## Density and mean nearest-neighbour distance of crystals that contain arsenic

This memo covers 7 crystals that contain arsenic. Their density and mean nearest-neighbour distance come from PET-OMat-S+D3(BJ) calculations run in UPET and are given in the table that follows. Do not count the mean atomic mass among the computed results. It is fixed by the formula.

| crystal | structure | density (g/cm³) | mean nearest-neighbour distance (Å) | mean atomic mass (u) |
|---|---|---|---|---|
| AlBAsN | Amm2 | 3.24 | 1.6711 | 31.68 |
| AlAsSe2S2 | P-4 | 3.45 | 2.2876 | 53.99 |
| Ga6Sb2AsP3 | C2 | 4.92 | 2.4361 | 69.14 |
| Al7GaAs8 | P-4m2 | 3.91 | 2.4546 | 53.62 |
| TaNb3As2P2 | Cm | 8.50 | 2.5383 | 83.93 |
| Nb2AsP | Pc | 7.37 | 2.5487 | 72.93 |
| AlInBiAs | R3m | 5.83 | 2.5783 | 106.43 |

The largest mean nearest-neighbour distance in the table belongs to AlInBiAs, and the smallest mean nearest-neighbour distance belongs to AlBAsN. Sorting by mean nearest-neighbour distance and by mean atomic mass gives broadly similar orders, since crystals with a larger mean nearest-neighbour distance tend to have a higher mean atomic mass.

Al7GaAs8 and AlAsSe2S2 go against this tendency. The mean nearest-neighbour distance of Al7GaAs8 (2.4546 Å) is larger than that of AlAsSe2S2 (2.2876 Å), yet its mean atomic mass (53.62 u) is lower than the mean atomic mass of AlAsSe2S2 (53.99 u). Nb2AsP and AlInBiAs are close in mean nearest-neighbour distance, at 2.5487 Å and 2.5783 Å, while their mean atomic mass differs noticeably: 72.93 u for Nb2AsP, 106.43 u for AlInBiAs.